The band gaps in this table belong to 10 crystals that contain fluorine and result from calculations with revPBE in Elk. The crystal structures were relaxed with PBEsol before these calculations. Unlike the other columns, the mean atomic mass comes from the chemical formula, not from a calculation.

| crystal | structure | mean atomic mass (u) | band gap (eV) |
|---|---|---|---|
| Rb2CrF6 | Fm-3m | 37.44 | 0.000 |
| RbKCrF6 | F-43m | 32.28 | 0.000 |
| AgF | rock salt | 63.43 | 0.000 |
| K2CrF6 | Fm-3m | 27.13 | 0.000 |
| InF3 | R-3c | 42.95 | 4.421 |
| ScInF6 | R-3 | 34.22 | 6.199 |
| BeF2 | fluorite | 15.67 | 6.561 |
| CaF2 | fluorite | 26.02 | 7.727 |
| AlF3 | ReO3 type | 20.99 | 7.760 |
| BeF2 | P3_121 | 15.67 | 8.802 |

Split the table into the 3 crystals that contain chromium and the rest. The mean band gap is 0.000 eV in the first group and 5.924 eV in the second. You can see a tendency for the band gap to be smaller where the mean atomic mass is higher. InF3 and RbKCrF6 go against the tendency. The mean atomic mass of InF3 is higher (42.95 u, compared with 32.28 u), and still its band gap is larger: 4.421 eV compared with 0.000 eV.